The table below lists the change in volume per atom and distance to the site's neighbours of 10 point defects in crystals that contain gallium, all calculated with PBE in the unnamed plane-wave code.

```
crystal     crystal structure                                                                defect  change in volume (%)  mean distance to neighbours (Å)
Ga4As3P                   R3m  Ge-doped, −0.5% biaxial strain in the (0001) plane, cell of 32 atoms                 0.590                             2.47
GaN                  wurtzite                                            Er-doped, cell of 36 atoms                 2.535                             2.18
GaInO3               P6_3/mmc                                            Sn-doped, cell of 30 atoms                 3.420                             2.06
Al2GaInSb4              P-4m2                                                              12.5% Ge                −2.578                             2.60
GaInAsP                    Cm                                             S-doped, cell of 32 atoms                 1.016                             2.59
GaInSbP                  P3m1    Pb-doped, +2% biaxial strain in the (0001) plane, cell of 36 atoms                 0.441                             2.94
GaIn3As4                  R3m                                            Sb-doped, cell of 32 atoms                 1.343                             2.74
AlGaPN                   Pmm2                                            Cd-doped, cell of 32 atoms                 1.375                             2.40
GaInCu2O4               P-6m2                                             F-doped, cell of 48 atoms                 1.184                             1.90
AlGaInBSb4                 Cm                                            Ge-doped, cell of 32 atoms                 0.479                             2.76
```

- The largest change in volume per atom belongs to Sn-doped GaInO3 (3.420 %). The smallest change in volume per atom belongs to Al2GaInSb4 with 12.5% Ge (−2.578 %).
- Crystals with a larger distance to the site's neighbours mostly have a smaller change in volume per atom.
- Sb-doped GaIn3As4 and Ge-doped Ga4As3P go against this. Although Sb-doped GaIn3As4 has the larger distance to the site's neighbours of the two, 2.74 Å against 2.47 Å, its change in volume per atom is larger, 1.343 % against 0.590 %.
- A similar distance to the site's neighbours does not mean a similar change in volume per atom: Al2GaInSb4 with 12.5% Ge has 2.60 Å and S-doped GaInAsP has 2.59 Å, but their changes in volume per atom are −2.578 % and 1.016 %.
- The mean change in volume per atom is −0.553 % for the 3 crystals that contain antimony and 1.638 % for those that do not.